**Table of work function and mean nearest-neighbour distance for films with (001) faces that contain carbon**

Here we give the work function and mean nearest-neighbour distance of 12 films with (001) faces that contain carbon. The values come from PBE calculations in VASP 6.6.1.

\begin{tabular}{lrrrr}
\hline
crystal & crystal structure & film & work function (eV) & mean nearest-neighbour distance (Å) \\
\hline
ZrTiC2(001) & – & 9 Å, Ti at the surface & 4.65 & 2.1725 \\
TiC(001) & rock salt & 13.0 Å & 4.52 & 2.1263 \\
VC(001) & rock salt & 18.8 Å & 4.27 & 2.0371 \\
TiTa2C3(001) & Immm & 9.4 Å & 4.12 & 2.1628 \\
HfC(001) & rock salt & 20.9 Å & 4.07 & 2.2881 \\
Ta2VC3(001) & – & 14 Å, Ta at the surface & 3.98 & 2.1384 \\
HfNbC2(001) & – & 9 Å, Nb at the surface & 3.88 & 2.1863 \\
NbC(001) & rock salt & 11.2 Å & 3.68 & 2.1816 \\
TaNb2C3(001) & I4/mmm & 20.2 Å & 3.62 & 2.1970 \\
Ta2NbC3(001) & – & 13 Å, Nb at the surface & 3.60 & 2.1867 \\
ZrNbC2(001) & – & 9 Å, Zr at the surface & 3.37 & 2.2335 \\
Hf2Nb3C5(001) & – & 11 Å, Hf at the surface & 3.26 & 2.2062 \\
\hline
\end{tabular}

Of all crystals here, HfC(001) has the largest mean nearest-neighbour distance. Its value is 2.2881 Å. The smallest mean nearest-neighbour distance belongs to VC(001), with 2.0371 Å. Crystals with a larger mean nearest-neighbour distance mostly have a smaller work function. There are exceptions. Compare HfC(001) and Ta2NbC3(001): mean nearest-neighbour distance 2.2881 Å and 2.1867 Å, work function 4.07 eV and 3.60 eV. Here the crystal with the larger mean nearest-neighbour distance has the larger work function, against the trend. ZrTiC2(001) and NbC(001) have nearly the same mean nearest-neighbour distance: 2.1725 Å and 2.1816 Å. Their work function differs clearly, 4.65 eV against 3.68 eV.